For 9 crystals of space group P6_3/mmc that contain sulfur, the mean nearest-neighbour distance, density and band gap listed in the table are results of calculations carried out with VASP at the PBEsol level. Unlike the other entries, the mean atomic mass is taken from the formula rather than from the calculations.

| crystal | mean nearest-neighbour distance (Å) | density (g/cm³) | band gap (eV) | mean atomic mass (u) |
|---|---|---|---|---|
| Tl2S | 3.11 | 9.403 | 0.000 | 146.9 |
| Hf2CS | 2.36 | 11.531 | 0.000 | 100.3 |
| Cs2S | 3.48 | 4.532 | 2.184 | 99.3 |
| NbSnS2 | 2.54 | 5.628 | 0.000 | 68.9 |
| BaPdS3 | 2.56 | 5.114 | 0.000 | 68.0 |
| Rb2S | 3.32 | 3.542 | 2.043 | 67.7 |
| K2S | 3.18 | 2.194 | 2.160 | 36.8 |
| Na2S | 2.82 | 2.167 | 1.700 | 26.0 |
| Li2S | 2.29 | 1.662 | 2.927 | 15.3 |

On the whole, the band gap and the density move in opposite directions: where the band gap is larger, the density is usually lower. One pair that goes against it is Cs2S and Na2S. Although Cs2S has the larger band gap, 2.184 eV compared with 1.700 eV, its density of 4.532 g/cm³ is higher than the 2.167 g/cm³ of Na2S.